For 8 crystals with the cubic Laves structure that contain platinum, the density and volume per atom below were calculated with PET-OMat-S using UPET. Unlike the other columns, the mean atomic mass comes from the formula alone.

| crystal | mean atomic mass (u) | density (g/cm³) | volume per atom (Å³) |
|---|---|---|---|
| SrPt2 | 159 | 13.0 | 20.36 |
| LaPt2 | 176 | 14.5 | 20.24 |
| GdPt2 | 182 | 15.8 | 19.21 |
| CaPt2 | 143 | 12.5 | 19.07 |
| YPt2 | 160 | 14.0 | 18.93 |
| NaPt2 | 138 | 12.6 | 18.15 |
| LiPt2 | 132 | 12.8 | 17.12 |
| Cu2Pt | 107 | 13.7 | 12.98 |

As a rule, the mean atomic mass is higher where the volume per atom is larger. SrPt2 and GdPt2 run against the tendency. SrPt2 has the larger volume per atom, 20.36 Å³ against 19.21 Å³, yet the lower mean atomic mass, 159 u against 182 u. GdPt2 and CaPt2 are close in volume per atom, at 19.21 Å³ and 19.07 Å³, yet far apart in mean atomic mass, at 182 u and 143 u. SrPt2 has the largest volume per atom in the table (20.36 Å³), Cu2Pt the smallest volume per atom (12.98 Å³).